## Minimum direct gaps for a set of crystals of three elements

Calculations with HSE06@PBE, performed in GPAW 26.7.0, yield the minimum direct gaps of the 11 crystals of three elements listed below. The geometries on which these values rest were obtained by relaxation with rVV10. Mean atomic masses are included for reference. They are fixed by the formula and are not calculated quantities.

```
crystal,structure,mean atomic mass (u),minimum direct gap (eV)
PbSeO3,P2_1/m,67,3.90
CdGe2Cl6,P-3m1,52,3.71
CdGe2Br6,P-3m1,82,3.04
CdGe2I6,P-3m1,113,2.69
GeSnO2,P4/nmm,56,2.68
GeSn3O4,Cm,62,2.57
SnPb2I6,P-3m1,144,2.52
Tl2ICl,Amm2,143,2.26
ZnPbSe2,P6_3mc,108,1.65
ZnSnS2,P-6m2,62,1.24
ZnSiSe3,Cm,66,1.21
```

Of all crystals listed, PbSeO3 has the largest minimum direct gap (3.90 eV) and ZnSiSe3 the smallest (1.21 eV). No systematic dependence of the mean atomic mass on the minimum direct gap can be discerned among the crystals listed.

The minimum direct gap hardly distinguishes GeSn3O4 from SnPb2I6 (2.57 eV against 2.52 eV). The mean atomic mass, however, is 62 u for GeSn3O4 and 144 u for SnPb2I6. The 3 crystals that contain zinc have a mean minimum direct gap of 1.37 eV. For the remaining crystals the mean is 2.92 eV.